For 11 crystals of two elements, the maximum zone-centre phonon frequency without LO shift, maximum atomic spin moment, mean nearest-neighbour distance and minimum optical phonon frequency were calculated with rev-vdW-DF2 in VASP and are given in the table.

```
crystal,"max. phonon at Γ, no LO shift (cm⁻¹)",max. spin moment of an atom (μB),mean nearest-neighbour distance (Å),min. optical phonon at Γ (cm⁻¹)
MnI2 (CdI2 type),179.59,4.34,2.8904,63
NiO (P4/nmm),607.40,0.07,1.9020,170
FeI2 (CdI2 type),180.16,3.36,2.8031,68
CoCl2 (CdI2 type),255.35,2.48,2.4143,159
CoNi (P4/mmm),271.97,1.65,2.4380,195
NiCl2 (CdI2 type),261.12,1.42,2.3847,170
MnBr2 (CdI2 type),206.51,4.40,2.6830,86
NiBr2 (R-3m),201.56,1.35,2.5331,103
CoCl2 (R-3m),255.99,2.48,2.4147,159
MnCl2 (R-3m),246.45,4.43,2.5303,137
FeBr2 (rutile),193.00,3.46,2.5762,-28
```

The largest maximum atomic spin moment in the table belongs to MnCl2 (4.43 μB), the smallest to NiO (0.07 μB). On the whole, sorting by mean nearest-neighbour distance also sorts by maximum atomic spin moment, with some departures.

An exception: FeI2, with mean nearest-neighbour distance 2.8031 Å, has a maximum atomic spin moment of 3.36 μB, while MnCl2, with mean nearest-neighbour distance 2.5303 Å, has 4.43 μB. So FeI2 has the larger mean nearest-neighbour distance, but its maximum atomic spin moment is smaller. Compare NiBr2 and MnCl2: mean nearest-neighbour distance 2.5331 Å and 2.5303 Å, maximum atomic spin moment 1.35 μB and 4.43 μB. Similar in one, clearly apart in the other. For the 4 crystals that contain nickel, the mean maximum atomic spin moment is 1.12 μB, against 3.56 μB for the others.

Phonon frequencies below zero are listed as negative numbers but are in fact imaginary. Their presence means that this form of the structure is not stable.